Work function, mean nearest-neighbour distance and density of states near the Fermi level of films that contain gallium

This section reports the work function, mean nearest-neighbour distance and density of states near the Fermi level of 7 films that contain gallium. The values were computed at the PBEsol level using VASP 6.6.1.

| crystal | crystal structure | film | work function (eV) | mean nearest-neighbour distance (Å) | DOS within 0.2 eV of the Fermi level (states/eV per atom) |
|---|---|---|---|---|---|
| BaGaAg2(11-20) | R-3m | 4.6 Å | 3.14 | 2.80 | 0.82 |
| ScNbGa2(110) | – | 8 Å, Nb at the surface | 3.82 | 2.81 | 0.77 |
| Ti3Al2Ga(100) | – | 8 Å, Al at the surface | 4.00 | 2.75 | 1.23 |
| GaNi2Bi(010) | Pmc2_1 | 12.0 Å | 4.30 | 2.43 | 0.43 |
| GaCuAuSn(10-10) | – | 7 Å, Ga at the surface | 4.31 | 2.56 | 0.39 |
| MnGaNi2(100) | I4/mmm | 3.7 Å | 4.38 | 2.41 | 0.58 |
| GaP(001) | rock salt | 12.7 Å | 4.80 | 2.50 | 0.59 |

The work function ranges from 3.14 eV for BaGaAg2(11-20) to 4.80 eV for GaP(001). The table shows a tendency for the work function to decrease as the mean nearest-neighbour distance increases. ScNbGa2(110) and BaGaAg2(11-20) run against this tendency. ScNbGa2(110) has the larger mean nearest-neighbour distance (2.81 Å against 2.80 Å), yet its work function is larger (3.82 eV against 3.14 eV). BaGaAg2(11-20) and ScNbGa2(110) have nearly the same mean nearest-neighbour distance, at 2.80 Å and 2.81 Å. Their work functions, however, differ clearly: 3.14 eV and 3.82 eV.